## Crystals of space group Pnnm and their calculated maximum zone-centre phonon frequency without LO shift, volume per atom, density and minimum optical phonon frequency

All maximum zone-centre phonon frequency without LO shift, volume per atom, density and minimum optical phonon frequency values for the 10 crystals of space group Pnnm below were calculated in MACE at the MACE-MPA-0 level.

| crystal | max. phonon at Γ, no LO shift (cm⁻¹) | volume per atom (Å³) | density (g/cm³) | min. optical phonon at Γ (cm⁻¹) |
|---|---|---|---|---|
| CoPdSn2 | 201.5 | 19.0 | 8.80 | 33 |
| CuPtSn2 | 209.9 | 20.1 | 10.26 | 44 |
| MgNb2S4 | 394.9 | 18.0 | 4.45 | 58 |
| RuSb2 | 229.3 | 21.7 | 8.80 | 89 |
| FeTe2 | 253.1 | 20.6 | 8.36 | 91 |
| OsAs2 | 296.9 | 17.2 | 10.95 | 116 |
| RuAs2 | 261.6 | 17.1 | 8.12 | 117 |
| RuP2 | 419.4 | 14.7 | 6.13 | 152 |
| FeS2 | 395.6 | 13.3 | 4.98 | 171 |
| FeP2 | 414.1 | 12.6 | 5.18 | 206 |

The volume per atom is largest for RuSb2, at 21.7 Å³, and smallest for FeP2, at 12.6 Å³. The maximum zone-centre phonon frequency without LO shift and the volume per atom tend to move in opposite directions: where the maximum zone-centre phonon frequency without LO shift is higher, the volume per atom is mostly smaller.

MgNb2S4 and RuAs2 go against this: MgNb2S4 has the higher maximum zone-centre phonon frequency without LO shift of the two (394.9 cm⁻¹ against 261.6 cm⁻¹), yet its volume per atom is larger (18.0 Å³ against 17.1 Å³). The comparison of RuSb2 with CoPdSn2 yields an exception too, because the maximum zone-centre phonon frequency without LO shift of RuSb2 is higher (229.3 cm⁻¹ against 201.5 cm⁻¹) and yet its volume per atom is larger, 21.7 Å³ as opposed to 19.0 Å³ for CoPdSn2. The volume per atom increases step by step along the series RuP2 14.7 Å³, RuAs2 17.1 Å³, RuSb2 21.7 Å³. For the 3 crystals that contain iron, the mean volume per atom comes to 15.5 Å³, and for the others to 18.3 Å³.